Crystals of space group Cc: density, lattice parameter c and mean nearest-neighbour distance

For 6 crystals of space group Cc we calculated density, lattice parameter c and mean nearest-neighbour distance with optB88-vdW, using CP2K, and collected the results in the table. The column for mean atomic mass is taken from the formula, not from the calculations.

```
crystal  density (g/cm³)  mean atomic mass (u)   c (Å)  mean nearest-neighbour distance (Å)
SnSiO4             3.622                    35  8.9973                                 1.68
CdSnAsP            4.955                    84  7.3775                                 2.61
ZnSnAsP            4.792                    72  7.1804                                 2.48
Au2GeS3            6.823                    94  6.7877                                 2.31
Li2GeS3            2.463                    30  6.4875                                 2.28
Nb3AsP2            6.801                    69  6.2979                                 2.56
```

The density and the mean atomic mass tend to rise together: a higher density usually comes with a higher mean atomic mass. Compare Nb3AsP2 with CdSnAsP. With 6.801 g/cm³, Nb3AsP2 has a higher density than CdSnAsP (4.955 g/cm³), and still its mean atomic mass of 69 u is lower than that of CdSnAsP, which is 84 u. Density is mean atomic mass over volume per atom, so the larger volume per atom of CdSnAsP (28.233 Å³ against 16.911 Å³ for Nb3AsP2) makes it less dense than Nb3AsP2 despite its heavier atoms. Of all entries, Au2GeS3 has the highest density (6.823 g/cm³) and Li2GeS3 the lowest density (2.463 g/cm³).